**Calculated volume per atom and maximum zone-centre phonon frequency without LO shift of crystals that contain calcium**

Below are volume per atom and maximum zone-centre phonon frequency without LO shift of 18 crystals that contain calcium, calculated with MACE-MPA-0 using MACE 0.3.16. Mean atomic masses come straight from the formulas, not from the calculations.

| crystal | volume per atom (Å³) | mean atomic mass (u) | max. phonon at Γ, no LO shift (cm⁻¹) |
|---|---|---|---|
| CaTiCd4Sb4 (P2/m) | 27.12 | 102.46 | 151.5 |
| CaLa3As3S (P-6m2) | 32.92 | 89.20 | 273.3 |
| Ca2MgS3 (Cc) | 28.49 | 33.44 | 291.7 |
| CaLi4HgSn2 (R-3m) | 20.98 | 63.23 | 317.7 |
| CaMgHf2P4 (P4/mmm) | 19.23 | 68.16 | 386.4 |
| Ca3ZnO4 (Pm-3m) | 13.18 | 31.20 | 398.3 |
| Ca2ZnO3 (Immm) | 12.76 | 32.26 | 447.9 |
| Ca2In2O5 (Ima2) | 14.71 | 43.31 | 612.2 |
| CaLaAgTeO6 (F-43m) | 14.35 | 51.05 | 687.8 |
| CaSn2PbO6 (R3m) | 14.06 | 58.07 | 720.1 |
| SrCaSn2O6 (Amm2) | 13.81 | 46.11 | 733.8 |
| BaCaZr2O6 (I-42m) | 14.47 | 45.59 | 744.8 |
| Ca2HfRuO6 (C2/m) | 12.50 | 45.57 | 745.0 |
| Ca2TiSnO6 (I4/m) | 12.24 | 34.27 | 769.9 |
| CaZrTa2O8 (C2) | 12.13 | 51.77 | 791.5 |
| CaGeSn2O6 (P4/mmm) | 13.36 | 44.61 | 797.7 |
| CaLiNbSnO6 (F-43m) | 13.05 | 35.46 | 856.9 |
| Ca3Zr2HfO9 (P-3m1) | 14.36 | 41.68 | 857.4 |

As a rule, the entries with a higher maximum zone-centre phonon frequency without LO shift are those with a smaller volume per atom. The trend does not hold for Ca3Zr2HfO9 and Ca2ZnO3. Although the maximum zone-centre phonon frequency without LO shift of Ca3Zr2HfO9 is higher (857.4 cm⁻¹ versus 447.9 cm⁻¹), its volume per atom is larger (14.36 Å³ versus 12.76 Å³).